# Density, mean nearest-neighbour distance and minimum direct gap of crystals that contain hafnium

Below you find the density, mean nearest-neighbour distance and minimum direct gap of 10 crystals that contain hafnium. None of these values were measured. They were calculated with PBEsol in Quantum ESPRESSO. The mean atomic mass is not a calculated result. It follows directly from the chemical formula. Not every crystal here has been made. Some exist only on paper, and calculations of this kind cannot tell us which ones can be.

| crystal | structure | density (g/cm³) | mean atomic mass (u) | mean nearest-neighbour distance (Å) | minimum direct gap (eV) |
|---|---|---|---|---|---|
| ZrHfSe4 | P2_1/m | 6.09 | 97.60 | 2.5849 | 0.819 |
| RbHfCu3Se4 | P-43m | 5.36 | 85.61 | 2.5543 | 1.267 |
| Hf2TiSiO8 | Cmm2 | 7.24 | 46.74 | 1.8919 | 2.159 |
| BaHfGe2O7 | Imma | 7.41 | 52.10 | 1.9806 | 2.170 |
| ZrHfPb2O6 | I4/m | 9.40 | 78.01 | 2.1837 | 2.229 |
| HfSn3O8 | C222 | 6.62 | 55.22 | 2.0571 | 2.491 |
| HfSi4GeN8 | Pm | 4.80 | 33.97 | 1.7621 | 2.870 |
| SrHfAl2O6 | Imm2 | 6.73 | 41.61 | 1.9535 | 4.116 |
| Zr3HfO8 | P-4m2 | 7.27 | 48.35 | 2.0718 | 4.119 |
| K2HfF6 | C2/c | 4.84 | 41.19 | 2.1982 | 6.693 |

Now compare the mean atomic mass with the mean nearest-neighbour distance. Crystals with a higher mean atomic mass mostly have a larger mean nearest-neighbour distance as well. This is a tendency, not a strict rule. Take BaHfGe2O7 and K2HfF6 as a counterexample. Their mean atomic mass values are 52.10 u and 41.19 u. Their mean nearest-neighbour distance values are 1.9806 Å and 2.1982 Å. So BaHfGe2O7 has the higher mean atomic mass, but its mean nearest-neighbour distance is smaller. The mean nearest-neighbour distance is largest for ZrHfSe4. Its value is 2.5849 Å. The mean nearest-neighbour distance is smallest for HfSi4GeN8. Its value is 1.7621 Å.